The following table contains calculated mean nearest-neighbour distance and surface energy for 18 films with (010) faces that contain sulfur. All calculations used Stillinger-Weber and were run in LAMMPS.

```
crystal           crystal structure    film  mean nearest-neighbour distance (Å)  surface energy (J/m²)
Zn4SeS3(010)                     Cm   9.6 Å                                 2.36                   1.10
Zn2SeS(010)                      Cm   9.7 Å                                 2.38                   1.05
Zn2Cd3S5(010)                    Cm   7.9 Å                                 2.41                   1.00
Zn4TeSeS2(010)                   Cm  10.1 Å                                 2.41                   0.93
ZnCdHgS3(010)                    Cm   8.1 Å                                 2.41                   0.90
Cd3SeS2(010)                   Imm2  12.6 Å                                 2.54                   0.90
Zn3TeSeS(010)                    Cm   8.2 Å                                 2.43                   0.89
Zn2Cd3Se3S2(010)                 Cm   8.3 Å                                 2.45                   0.89
ZnCd3Se2S2(010)                  Cm  10.3 Å                                 2.47                   0.88
Zn5Te2SeS2(010)                Imm2   8.2 Å                                 2.46                   0.87
ZnCd2Se2S(010)                   Cm   8.4 Å                                 2.46                   0.87
Cd5Se2S3(010)                    Cm   8.4 Å                                 2.54                   0.85
Zn4Te2SeS(010)                   Cm  10.4 Å                                 2.46                   0.83
Cd3TeSeS(010)                  Imm2   8.9 Å                                 2.61                   0.72
ZnCd2Te2S(010)                   Cm   8.8 Å                                 2.52                   0.71
Cd4Te2SeS(010)                   Cm  11.0 Å                                 2.62                   0.65
Hg3SeS2(010)                     Cm  12.6 Å                                 2.55                   0.60
Hg4TeSeS2(010)                   Cm  10.8 Å                                 2.58                   0.52
```

There is a general tendency for the mean nearest-neighbour distance to decrease as the surface energy increases. The trend does not hold for Cd3SeS2(010) and Zn5Te2SeS2(010). The surface energy is higher for Cd3SeS2(010) (0.90 J/m²) than for Zn5Te2SeS2(010) (0.87 J/m²), but the mean nearest-neighbour distance of Cd3SeS2(010), 2.54 Å, is larger than the 2.46 Å of Zn5Te2SeS2(010). The mean nearest-neighbour distance ranges from 2.36 Å for Zn4SeS3(010) to 2.62 Å for Cd4Te2SeS(010).